VASP 6.6.1 was used with PBEsol to calculate mean nearest-neighbour distance, degree of spin polarisation near the Fermi level and maximum atomic spin moment. The calculations cover 19 crystals that contain nickel. The table below gives the results. The mean atomic mass is not a calculated result. It follows directly from the chemical formula.

| crystal | mean nearest-neighbour distance (Å) | degree of spin polarisation (%) | max. spin moment of an atom (μB) | mean atomic mass (u) |
|---|---|---|---|---|
| Na2CoNiO4 (P-3m1) | 2.041 | 78 | 0.734 | 28.45 |
| CoNiCu (C2) | 2.440 | 73 | 1.631 | 60.39 |
| Co2NiCu (I4/mmm) | 2.426 | 72 | 1.630 | 60.03 |
| Fe2Ni (antifluorite) | 2.337 | 72 | 2.739 | 56.79 |
| CoNi (WC type) | 2.445 | 71 | 1.633 | 58.81 |
| Co3Ni3Pt2 (Pm) | 2.461 | 71 | 1.794 | 92.88 |
| VCo4Ni5 (P4/mmm) | 2.416 | 70 | 1.736 | 58.01 |
| Fe3NiPt2 (P4/mmm) | 2.490 | 68 | 2.955 | 102.73 |
| Co2NiPt (R3m) | 2.462 | 68 | 1.730 | 92.91 |
| CoNiPt2 (P2/m) | 2.607 | 67 | 1.881 | 126.95 |
| Ni3Cu (I4/mmm) | 2.463 | 67 | 0.518 | 59.91 |
| Fe2Ni2Pt (R-3m) | 2.479 | 57 | 2.687 | 84.83 |
| MnFe5Co2Ni2 (P4/mmm) | 2.416 | 43 | 2.682 | 56.94 |
| AlNi3 (P6_3/mmc) | 2.472 | 40 | 0.165 | 50.77 |
| Mn2NiSe2S (P3m1) | 2.423 | 25 | 3.840 | 59.76 |
| MnCo2NiB2 (Cm) | 2.094 | 25 | 1.846 | 42.19 |
| Ni2Ru2SiGe (P4mm) | 2.352 | 22 | 0.586 | 70.04 |
| VNiSiGe (Pmn2_1) | 2.413 | 13 | 0.740 | 52.59 |
| Co3Ni3Ru2 (P4mm) | 2.488 | 6 | 1.121 | 69.38 |

Crystals with a higher mean atomic mass mostly have a larger mean nearest-neighbour distance as well. Compare Ni2Ru2SiGe with AlNi3. The mean atomic mass is 70.04 u for Ni2Ru2SiGe and 50.77 u for AlNi3, so it is higher for Ni2Ru2SiGe. The mean nearest-neighbour distance is 2.352 Å for Ni2Ru2SiGe and 2.472 Å for AlNi3, which is smaller for Ni2Ru2SiGe. For CoNiPt2, the mean nearest-neighbour distance is 2.607 Å. No other crystal in the table reaches this value. At the other end, Na2CoNiO4 has the smallest mean nearest-neighbour distance, 2.041 Å.